The table lists density and lattice parameter a for 10 crystals of space group P-62m that contain germanium, calculated with MACE-MPA-0 in MACE. The mean atomic mass follows directly from the composition and was not calculated.

```
crystal      density (g/cm³)  a (Å)  mean atomic mass (u)
MnPdGe                   8.7  7.131                    78
ZrTiGe                   6.5  7.074                    71
TaPdGe                  12.5  6.611                   120
HfRhGe                  11.8  6.705                   118
TiNbGe                   7.3  6.916                    71
Pd2Ge                   10.2  6.729                    95
Ti3Ni3Si2Ge              6.1  6.123                    50
Ir6Si2Ge                16.5  6.272                   142
TiTaGe                  10.4  6.891                   100
Ti3Co3SiGe2              6.8  6.206                    55
```

Between the lattice parameter a and the density of these crystals no clear connection appears.